Table of minimum direct gaps: crystals that contain sulfur

For 10 crystals that contain sulfur, the table shows minimum direct gaps. These are results of G0W0@LDA calculations run in ABINIT. Before these calculations, each structure was relaxed using PBEsol. Unlike the other columns, mean atomic mass follows from the formula alone.

```
crystal              minimum direct gap (eV)  mean atomic mass (u)
Pb2TeS (R-3m)                            0.8                 143.5
Cs2HgS (Heusler)                         3.0                 124.6
Ba2SeS (P4/mmm)                          3.1                  96.4
Ag4SO (P-43m)                            1.8                  79.9
ZnCdHgS3 (P3m1)                          1.2                  79.1
CdZnS2 (P3m1)                            2.5                  60.5
SrS (rock salt)                          4.5                  59.8
Sr3SO2 (P-3m1)                           4.6                  54.5
Na2S (antifluorite)                      4.3                  26.0
KLiH2S2 (P-4m2)                          5.0                  18.7
```

Crystals with a higher mean atomic mass mostly have a smaller minimum direct gap. Cs2HgS goes against this. Its mean atomic mass is higher than that of ZnCdHgS3 (124.6 u against 79.1 u), yet its minimum direct gap is larger (3.0 eV against 1.2 eV). Likewise for Ba2SeS and CdZnS2. The mean atomic mass of Ba2SeS is higher (96.4 u against 60.5 u), but its minimum direct gap is larger (3.1 eV against 2.5 eV).